Crystals that contain oxygen: density and minimum optical phonon frequency

We calculated the density and minimum optical phonon frequency for 14 crystals that contain oxygen, using MACE-MPA-0+D3(BJ) in MACE, and collected the results in the table that follows.

```
crystal                density (g/cm³)  min. optical phonon at Γ (cm⁻¹)
NaNO2 (Imm2)                      2.15                            137.6
SnSiO4 (I4_1md)                   5.76                            121.3
Li2NbBiO6 (R-3)                   5.89                            119.0
TlSbO2 (P4mm)                     7.53                             76.8
ZrHfSeO3 (Pmm2)                   6.84                             73.2
NaCuH2O2 (C2)                     2.95                             65.2
ZrSi4GeO12 (C2)                   3.18                             52.4
LaSbO4 (Pbcn)                     5.96                             41.3
LiScO2 (P4_12_12)                 2.73                             39.2
La2Ag2Ge3O10 (I4/mmm)             6.95                             31.9
TiSiO4 (P6_3mc)                   1.87                            −81.7
Y3NbO7 (Cmcm)                     5.37                            −92.6
SnSiO4 (Ima2)                     2.47                           −130.2
ScAgSeO (I4_1md)                  5.97                           −242.4
```

Knowing the density of a crystal here doesn't tell you much about its minimum optical phonon frequency, since the two aren't related in any obvious way. If you run down the column, NaNO2 has the highest minimum optical phonon frequency at 137.6 cm⁻¹, and ScAgSeO has the lowest at −242.4 cm⁻¹. Li2NbBiO6 and ScAgSeO have nearly the same density, 5.89 g/cm³ and 5.97 g/cm³, yet their minimum optical phonon frequencies are clearly apart, at 119.0 cm⁻¹ and −242.4 cm⁻¹. One thing to watch in this table is how imaginary frequencies are written. They show up as negative numbers, and any negative entry tells us the structure isn't stable in this form.